The table gives the lattice parameter b and volume per atom calculated for 17 crystals of space group Cmm2. The calculations were performed with SIESTA at the LDA level. The mean atomic mass was obtained from the formula and not from the calculations.

```
crystal       mean atomic mass (u)  b (Å)  volume per atom (Å³)
NbW2MoC4                     75.57  5.830                10.379
Ti2NbMoC4                    41.58  5.906                10.515
Ta2NbMoC4                    74.85  5.955                10.858
Hf2NbMoC4                    74.23  6.106                11.516
WSiGe2O8                     40.43  6.237                 9.632
HfSiGe2O8                    39.99  6.346                 9.657
ZrSiGe2O8                    32.71  6.375                 9.759
Ir2RuWO8                     66.45  6.401                10.479
Sc2Al3In3N8                  39.21  6.669                12.874
Hf2TiNbO8                    52.15  6.692                11.459
Fe3Co2Ni2W                   73.33  7.019                10.711
FeCo2Ni2W3                  105.33  7.255                11.966
V2WMoSi8                     50.53  7.753                12.759
Ti2VWS8                      48.92  8.182                17.864
Zn2Cd3Hg3Se8                106.35  8.431                26.351
ZnCd3Te2S2                   90.24  8.533                26.385
Zr2TiTa5Si4                 103.95  8.825                16.026
```

Of all entries, Zr2TiTa5Si4 shows the largest lattice parameter b (8.825 Å) and NbW2MoC4 the smallest (5.830 Å). Crystals with a larger lattice parameter b tend to have a larger volume per atom as well. A deviation is observed for HfSiGe2O8 compared with Ti2NbMoC4. Its lattice parameter b is larger (6.346 Å against 5.906 Å), but its volume per atom (9.657 Å³) is smaller than that of Ti2NbMoC4 (10.515 Å³).

Whether all of these crystals can actually be prepared is not shown by calculations of this type, and some of them exist only as theoretical structures.